For 14 crystals of two elements, we calculated the volume per atom, minimum direct gap and density with vdW-DF3-opt1, using Quantum ESPRESSO. The results are given below. No calculation enters the mean atomic mass, which is fixed by the chemical formula.

```
crystal    structure  volume per atom (Å³)  minimum direct gap (eV)  mean atomic mass (u)  density (g/cm³)
CdTe             R3m                  34.8                    0.580                120.00             5.73
MgTe       NiAs type                  25.9                    2.001                 75.95             4.87
GaSe             R3m                  24.3                    0.665                 74.35             5.08
GaAs     zinc blende                  22.6                    0.360                 72.32             5.32
WO3           P4/ncc                  13.4                    1.177                 57.96             7.18
WO3           P4/nmm                  14.0                    0.572                 57.96             6.87
AlAs        wurtzite                  23.0                    1.712                 50.95             3.68
AlAs     zinc blende                  23.0                    1.819                 50.95             3.67
ZrO2          P2_1/c                  11.7                    3.649                 41.07             5.83
Nb2O5           C2/m                  14.0                    2.853                 37.97             4.51
CaC2            C2/m                  15.6                    2.654                 21.37             2.27
SiO2          rutile                   7.9                    5.401                 20.03             4.21
MgC2            C2/m                  11.9                    3.534                 16.11             2.25
BN              Fmm2                   8.9                    4.518                 12.41             2.31
```

CdTe has the largest volume per atom in the table, and SiO2 has the smallest volume per atom. The mean atomic mass mostly increases together with the volume per atom. CaC2 departs from this trend. Its volume per atom is larger than that of WO3 (P4/ncc) (15.6 Å³ against 13.4 Å³), yet its mean atomic mass is lower (21.37 u against 57.96 u). Crystals that contain oxygen, 5 in number, have a mean volume per atom of 12.2 Å³, whereas the others have one of 21.1 Å³.